We have now calculated the distance to the site's neighbours and substitution energy for 17 selenium-doped crystals, using PBEsol in VASP 6.6.1, and the results are collected in the table.

```
crystal,crystal structure,defect,mean distance to neighbours (Å),substitution energy (eV)
Al2AsP,R3m,"Se-doped, cell of 28 atoms",2.55,0.5
Ca3SbN,Pm-3m,"Se-doped, cell of 35 atoms",3.41,-0.2
B3BiSbAs,P3m1,"Se-doped, cell of 24 atoms",2.26,1.2
Ga4As3N,P-43m,"Se-doped, cell of 32 atoms",2.53,-0.6
AlCuO2,P6_3/mmc,"Se-doped, cell of 32 atoms",2.40,5.7
InP,zinc blende,"Se-doped, cell of 32 atoms",2.58,3.0
SiO2,P6_322,"Se-doped, cell of 36 atoms",1.89,8.4
Si3Ge3N8,R3,"Se-doped, cell of 28 atoms",2.30,4.6
Al2InAsP2,P3m1,"Se-doped, cell of 24 atoms",2.63,0.4
Tl2BiSb,P4/mmm,"Se-doped, cell of 32 atoms",3.40,-0.1
AgI,I4/mmm,"Se-doped, −0.8% biaxial strain in the (001) plane, cell of 32 atoms",2.73,1.0
YNiBi,half-Heusler,"Se-doped, cell of 24 atoms",2.74,-0.1
SnTe,rock salt,"Se-doped, cell of 32 atoms",3.05,-0.2
Ga6AsP5,P3m1,"Se-doped, cell of 36 atoms",2.53,0.7
CuCSN,P6_3mc,"Se-doped, cell of 32 atoms",1.71,3.2
BaBr2,Pnma,"Se-doped, cell of 24 atoms",3.39,2.7
BaNa2S2,P-3m1,"Se-doped, cell of 30 atoms",3.03,0.2
```

- As a rough rule here, the larger the distance to the site's neighbours, the lower the substitution energy.
- Se-doped BaBr2 and Se-doped Ga4As3N go against this. The distance to the site's neighbours of Se-doped BaBr2 is larger (3.39 Å versus 2.53 Å), but its substitution energy, 2.7 eV, is higher than the -0.6 eV of Se-doped Ga4As3N.
- Of the crystals in the table, Se-doped SiO2 has the highest substitution energy, at 8.4 eV, and Se-doped Ga4As3N the lowest, at -0.6 eV.

Defects are taken as neutral throughout, and atoms are exchanged with the pure elements when computing their energies.